## Volume per atom and maximum zone-centre phonon frequency without LO shift of crystals that contain selenium

The table below lists volume per atom and maximum zone-centre phonon frequency without LO shift for 7 crystals that contain selenium. All values are calculated, using MACE-MPA-0 in MACE.

| crystal | volume per atom (Å³) | max. phonon at Γ, no LO shift (cm⁻¹) |
|---|---|---|
| Zr3HfSe8 (P-4m2) | 24.3 | 205 |
| MgZnSe2 (R-3m) | 20.0 | 247 |
| Zn3Te2Se (P-3m1) | 22.3 | 135 |
| Cd4Hg2Se3S3 (P-3m1) | 22.6 | 215 |
| RbSe3Br (R3m) | 35.4 | 291 |
| Pb6SeS5 (P-3m1) | 27.7 | 260 |
| Mn2CdSe2S (Imm2) | 26.4 | 270 |

Volume per atom and maximum zone-centre phonon frequency without LO shift tend to go together. Where the volume per atom is larger, the maximum zone-centre phonon frequency without LO shift is usually higher too. The trend breaks for Zr3HfSe8 and MgZnSe2. Their volumes per atom are 24.3 Å³ and 20.0 Å³, their maximum zone-centre phonon frequencies without LO shift 205 cm⁻¹ and 247 cm⁻¹. So Zr3HfSe8 has the larger volume per atom but a lower maximum zone-centre phonon frequency without LO shift. For maximum zone-centre phonon frequency without LO shift, RbSe3Br is at the top with 291 cm⁻¹. Zn3Te2Se is at the bottom with 135 cm⁻¹.